# Table of basal-plane product of resistivity and mean free path, electron mean free path at 300 K and density for crystals of space group P4/mmm that contain iridium

The table below lists basal-plane product of resistivity and mean free path, electron mean free path at 300 K and density for 10 crystals of space group P4/mmm that contain iridium, calculated with r2SCAN in the unnamed code.

| crystal | basal-plane product of resistivity and mean free path (×10⁻¹⁶ Ω m²) | electron mean free path at 300 K (nm) | density (g/cm³) |
|---|---|---|---|
| AlGaIr2 | 19.49 | 38 | 14.7 |
| TaCuIr2 | 25.48 | 28 | 18.2 |
| Al2CuIr | 17.46 | 19 | 9.8 |
| Al2Ir | 10.67 | 18 | 8.1 |
| In2Ir | 17.40 | 17 | 11.5 |
| NbRhIr2 | 11.18 | 17 | 16.4 |
| IrW | 7.58 | 13 | 21.0 |
| IrRu | 3.89 | 7 | 17.6 |
| Pt3Ir | 4.30 | 4 | 21.5 |
| CuIr | 4.01 | 3 | 16.3 |

Of all entries, AlGaIr2 shows the longest electron mean free path at 300 K (38 nm) and CuIr the shortest (3 nm). Crystals with a larger basal-plane product of resistivity and mean free path tend to have a longer electron mean free path at 300 K as well, though not in every case. Compare In2Ir and Al2Ir: basal-plane product of resistivity and mean free path 17.40 ×10⁻¹⁶ Ω m² and 10.67 ×10⁻¹⁶ Ω m², electron mean free path at 300 K 17 nm and 18 nm. Here the crystal with the larger basal-plane product of resistivity and mean free path has the shorter electron mean free path at 300 K, against the trend. Averaged over the 3 crystals that contain aluminium, the electron mean free path at 300 K is 25 nm. For the rest it is 13 nm.